Table: distance to the site's neighbours and substitution energy of point defects in crystals that contain lead

Here are distance to the site's neighbours and substitution energy for 10 point defects in crystals that contain lead. None of these are measured. They were calculated with PBEsol in the unnamed code.

```
crystal,crystal structure,defect,mean distance to neighbours (Å),substitution energy (eV)
Ta3Pb,Pm-3n,"Zr-doped, cell of 32 atoms",3.12,-0.276
CdPb3Te4,R-3m,"In-doped, cell of 32 atoms",3.10,0.176
Pb2SeS,P4/mmm,"Al-doped, cell of 32 atoms",2.68,0.352
LaAuPb,P6_3mc,"Ce-doped, cell of 24 atoms",3.47,0.636
Zr2AlRh4Pb,R-3m,"Ta-doped, cell of 32 atoms",2.64,0.998
Pb6Te2Se3S,P3m1,"Sb-doped, cell of 36 atoms",2.92,1.221
Ge7Pb,Pmm2,"N-doped, cell of 32 atoms",2.22,1.426
PbSe,rock salt,"Cr-doped, cell of 54 atoms",2.62,1.451
PbTiO3,P4mm,"As-doped, cell of 30 atoms",2.40,6.011
PbO2,P4_2/mnm,"C-doped, cell of 24 atoms",2.27,6.770
```

Crystals with a higher substitution energy mostly have a smaller distance to the site's neighbours. Ce-doped LaAuPb and In-doped CdPb3Te4 are one exception. The substitution energy of Ce-doped LaAuPb is higher (0.636 eV against 0.176 eV). But its distance to the site's neighbours is larger (3.47 Å against 3.10 Å). A further exception is As-doped PbTiO3 compared with N-doped Ge7Pb. As-doped PbTiO3 has a higher substitution energy (6.011 eV vs. 1.426 eV), but its distance to the site's neighbours is larger (2.40 Å vs. 2.22 Å). C-doped PbO2 has the highest substitution energy, at 6.770 eV. Zr-doped Ta3Pb has the lowest, at -0.276 eV.